Table of lattice parameter c and density for crystals of space group P-4m2

Here is a table of 7 crystals of space group P-4m2 with their lattice parameter c and density, all calculated with optB86b-vdW in VASP 6.6.1.

| crystal | c (Å) | density (g/cm³) |
|---|---|---|
| GaAgTe2 | 6.484 | 5.8 |
| GaInSb2 | 6.378 | 5.5 |
| GaAgSe2 | 6.312 | 5.6 |
| CdGeP2 | 5.952 | 4.5 |
| ZnGeP2 | 5.504 | 4.1 |
| Ge3C | 5.307 | 5.4 |
| SiGe2C | 5.172 | 4.6 |

The lattice parameter c is largest for GaAgTe2, with 6.484 Å, and smallest for SiGe2C, with 5.172 Å. On the whole, the lattice parameter c rises along with the density: where the density is higher, the lattice parameter c is usually larger too.

Ge3C goes against this. Its density is higher than that of CdGeP2 (5.4 g/cm³ against 4.5 g/cm³), yet its lattice parameter c is smaller (5.307 Å against 5.952 Å). The mean lattice parameter c is 5.484 Å for the 4 crystals that contain germanium and 6.391 Å for all the others.